# Calculated values: formation energy, density and volume per atom of crystals that contain niobium

Below, 9 crystals that contain niobium with their formation energy, density and volume per atom, each value calculated at the MS1 level in VASP 6.6.1.

| crystal | formation energy (eV/atom) | density (g/cm³) | volume per atom (Å³) |
|---|---|---|---|
| TaNbRh6 (P4/mmm) | −0.639 | 12.93 | 14.311 |
| TaNbCN (P-6m2) | −0.637 | 11.22 | 11.094 |
| NbAl (Cmmm) | −0.324 | 5.97 | 16.661 |
| NbMoSi4 (C2/m) | −0.325 | 5.96 | 13.995 |
| Nb2V2Si4As3P (I4mm) | −0.473 | 6.11 | 14.860 |
| NbAl5 (R-3c) | −0.265 | 3.88 | 16.271 |
| TaNb3Rh12 (Im-3m) | −0.621 | 12.28 | 14.323 |
| ZrNbC2 (P-3m1) | −0.715 | 7.16 | 12.062 |
| Ta3NbRh12 (Im-3m) | −0.654 | 13.58 | 14.300 |

Of all entries, NbAl has the largest volume per atom, at 16.661 Å³. TaNbCN has the smallest, at 11.094 Å³. Formation energy tends to follow volume per atom: the entries with a larger volume per atom mostly show a higher formation energy.

TaNbRh6 goes against this: its volume per atom is larger than that of NbMoSi4 (14.311 Å³ against 13.995 Å³), yet its formation energy is lower (−0.639 eV/atom against −0.325 eV/atom). A further exception is Ta3NbRh12 against TaNbCN. Ta3NbRh12 has 14.300 Å³ for volume per atom and TaNbCN has 11.094 Å³, so Ta3NbRh12 has the larger volume per atom, while the formation energy of Ta3NbRh12 (−0.654 eV/atom) is lower than that of TaNbCN (−0.637 eV/atom).